# Density of states near the Fermi level and maximum atomic spin moment of crystals that contain iron

Here are 16 crystals that contain iron, each with its density of states near the Fermi level and maximum atomic spin moment. The numbers come from calculations with PBE, run in GPAW 26.7.0. Not all of these crystals are known to be makeable. Calculations of this kind cannot settle that, and some exist only on paper.

| crystal | DOS within 0.2 eV of the Fermi level (states/eV per atom) | max. spin moment of an atom (μB) |
|---|---|---|
| FeRhBiAs (P3m1) | 1.12 | 1.9 |
| MnFe2Ni3 (P4/mmm) | 1.04 | 2.7 |
| MnFe2Co3 (P4/mmm) | 1.37 | 2.4 |
| MnFe2Ge (Heusler) | 1.03 | 2.5 |
| Fe2Ni5Pt (Pmmm) | 0.79 | 2.9 |
| FeNi2Pt (C2/m) | 1.27 | 2.8 |
| Fe3NiP4 (Cm) | 0.54 | 0.8 |
| Fe6NiCu (P4/mmm) | 0.91 | 2.6 |
| MnFe4Co3 (Cmmm) | 0.60 | 2.7 |
| FeNi3 (Cu3Au type) | 0.74 | 2.9 |
| FeNi (WC type) | 0.86 | 2.5 |
| Fe3Pt2 (P4/mmm) | 0.71 | 3.0 |
| Fe2Co2NiPt (P4mm) | 0.71 | 2.8 |
| Fe2PdIr (P4/mmm) | 1.11 | 2.7 |
| Fe2Co2NiPd3 (P2/m) | 0.89 | 2.9 |
| FeMoGe2 (P2_1) | 0.77 | 1.9 |

For this set of crystals, the density of states near the Fermi level does not track the maximum atomic spin moment. Of all the crystals here, MnFe2Co3 has the highest density of states near the Fermi level, at 1.37 states/eV per atom. Fe3NiP4 has the lowest, at 0.54 states/eV per atom.